# Crystals of space group P2/m: mean nearest-neighbour distance and transverse speed of sound

Listed below are 11 crystals of space group P2/m with their mean nearest-neighbour distance and transverse speed of sound, as calculated with PBEsol in the unnamed plane-wave code. The column of mean atomic masses was obtained from the formulas, not from the calculations.

```
crystal    mean nearest-neighbour distance (Å)  transverse speed of sound (km/s)  mean atomic mass (u)
Pb4Te2SeS                               3.0551                             1.865                149.38
Mg2AlIn                                 3.0218                             2.400                 47.60
Sn4Te2SeS                               2.9764                             2.222                105.13
Ge4Te2SeS                               2.7875                             2.799                 82.09
CaCuAuSn2                               2.7351                             1.712                107.60
TiNbMo2                                 2.7031                             2.565                 83.17
ZrVMo2                                  2.6613                             2.422                 83.52
HfVMo2                                  2.6582                             2.275                105.33
ScVMo2                                  2.6466                             2.604                 71.95
LaVMo2                                  2.5975                             1.769                 95.44
ZrHfMo2N4                               2.1979                             4.509                 64.71
```

The table showed a tendency for crystals of higher transverse speed of sound to have a lower mean atomic mass. The tendency did not hold for Ge4Te2SeS and Mg2AlIn. With a higher transverse speed of sound (2.799 km/s against 2.400 km/s), Ge4Te2SeS nevertheless had the higher mean atomic mass of the two (82.09 u against 47.60 u). The tendency did not hold for HfVMo2 and LaVMo2 either. Of the two, HfVMo2 had the higher transverse speed of sound (2.275 km/s, against 1.769 km/s for LaVMo2), and yet the mean atomic mass of HfVMo2, 105.33 u, was higher than the 95.44 u of LaVMo2. Down the group, the transverse speed of sound fell at every step: Ge4Te2SeS 2.799 km/s, Sn4Te2SeS 2.222 km/s, Pb4Te2SeS 1.865 km/s.